Table of density and shear modulus for crystals of two elements

The values in the following table are density and shear modulus for 16 crystals of two elements, all computed with PET-OMAD-S in UPET.

| crystal | structure | density (g/cm³) | shear modulus (GPa) |
|---|---|---|---|
| ZrTa | Cmmm | 11.697 | 17.8 |
| Ta3Nb | Cmmm | 14.958 | 23.2 |
| AlAu3 | Cu3Au type | 15.605 | 9.8 |
| Cu3Au | Cu3Au type | 12.594 | 48.4 |
| Pt3Ru5 | Pmm2 | 16.250 | 134.5 |
| CdTe | NiAs type | 7.272 | 7.0 |
| NbAl5 | R-3c | 3.956 | 81.5 |
| ZnSe | zinc blende | 5.356 | 27.9 |
| SiSn7 | P3m1 | 5.451 | 18.9 |
| NbAs | NiAs type | 8.067 | 88.5 |
| AlP | wurtzite | 2.349 | 40.2 |
| NbMo | P4/mmm | 9.590 | 60.9 |
| Sr3Ca | Cu3Au type | 2.575 | 7.0 |
| AgI | zinc blende | 5.774 | 4.7 |
| TiSi | rock salt | 3.972 | 29.5 |
| LiIn3 | Cu3Au type | 6.520 | 14.2 |

Sorting by shear modulus does not bring the densities into any recognisable order. Of all entries, Pt3Ru5 shows the highest density (16.250 g/cm³) and AlP the lowest (2.349 g/cm³).